Net spin moment per atom and band gap for a set of crystals of space group C2/m that contain oxygen

The net spin moment per atom and band gap given here for 10 crystals of space group C2/m that contain oxygen are calculated values, obtained with HSE06 in VASP. The structures used had been relaxed beforehand with PBEsol. Unlike the other columns, the mean atomic mass is derived directly from the formula rather than calculated.

```
crystal    mean atomic mass (u)  net moment per atom (μB)  band gap (eV)
Gd2O3                     72.50                      2.80           5.13
Fe2Sb2O7                  42.47                      0.73           0.00
Fe2N2O7                   22.88                      0.73           0.00
FeRuBi2O6                 67.09                      0.60           0.00
KCr3O8                    26.92                      0.25           2.36
CoRuBi2O6                 67.40                      0.20           0.00
CrAgO2                    47.97                      0.00           3.03
CrAuO2                    70.24                      0.00           2.16
Li2CrCoO4                 23.60                      0.00           3.73
Mn3CrAgO8                 34.82                      0.00           2.12
```

For the 5 crystals that contain chromium, the mean net spin moment per atom amounts to 0.05 μB. For all others it is 1.01 μB. No consistent connection is found here between net spin moment per atom and band gap.